Crystals that contain beryllium and their elastic constant C13 and mean nearest-neighbour distance

The table lists the elastic constant C13 and mean nearest-neighbour distance of 18 crystals that contain beryllium. All values were calculated with SevenNet-l3i5 in SevenNet.

| crystal | C13 (GPa) | mean nearest-neighbour distance (Å) |
|---|---|---|
| BeCu3O4 (P3m1) | 138.80 | 1.826 |
| MgBe3O4 (P3m1) | 88.76 | 1.659 |
| ZnBeS2 (I-42d) | 60.18 | 2.179 |
| MgBeSi2As4 (I-4) | 54.14 | 2.360 |
| BeCd2Se2S (I-4m2) | 48.61 | 2.439 |
| BeGeAs2 (R3m) | 48.07 | 2.320 |
| MgBeGe2As4 (I-4) | 47.64 | 2.376 |
| MgBePb2As4 (I-4) | 45.26 | 2.443 |
| BePbS2 (R-3m) | 45.09 | 2.542 |
| Be2Hg2SeS3 (P3m1) | 43.42 | 2.301 |
| BeHg2Te2Se (I-4m2) | 38.04 | 2.613 |
| BeCd5Se3S3 (P3m1) | 37.15 | 2.509 |
| Be4HgTe5 (I-4m2) | 35.21 | 2.505 |
| Be2Cd3Te5 (R3m) | 24.83 | 2.656 |
| Na2BeO2 (I4/mmm) | 24.05 | 1.813 |
| KBe2BH2O3 (R32) | 20.00 | 1.577 |
| KBe2BCl2O3 (R32) | 17.37 | 1.794 |
| NaBeAs (P6_3/mmc) | 11.62 | 2.529 |

Of all crystals in the table, Be2Cd3Te5 has the largest mean nearest-neighbour distance, at 2.656 Å. The smallest mean nearest-neighbour distance belongs to KBe2BH2O3, at 1.577 Å. In this table, knowing the elastic constant C13 of a crystal tells us little about its mean nearest-neighbour distance.